The minimum direct gaps of selected crystals that contain lead, as calculated

What follows is a table of minimum direct gaps for 6 crystals that contain lead, computed with Quantum ESPRESSO at the PBEsol level. No calculation is needed for the mean atomic mass, which is obtained from the composition given by the formula.

```
crystal,mean atomic mass (u),minimum direct gap (eV)
MgSnPb3S5 (I4mm),92.49,0.385
Ge3PbTe4 (Cm),116.94,0.576
HfTiPb3O7 (I4mm),80.00,1.667
CsRbPb2Cl6 (P4/mmm),84.55,1.827
ScNbPb2O6 (Amm2),64.83,2.651
BaZr2PbO6 (I4mm),62.30,3.346
```

- Among the crystals listed, the largest minimum direct gap belongs to BaZr2PbO6 (3.346 eV) and the smallest minimum direct gap to MgSnPb3S5 (0.385 eV).
- Across the table, crystals with a higher mean atomic mass tend to have a smaller minimum direct gap, although the trend is not strict.
- An example that runs the other way is Ge3PbTe4, whose mean atomic mass of 116.94 u is higher than the 92.49 u of MgSnPb3S5, while its minimum direct gap, 0.576 eV, is larger than the 0.385 eV found for MgSnPb3S5.
- The 3 crystals that contain oxygen have a mean minimum direct gap of 2.555 eV, compared with 0.929 eV for the rest.

Not every crystal here is known to be makeable, since calculations of this kind do not settle that question, and some exist only on paper.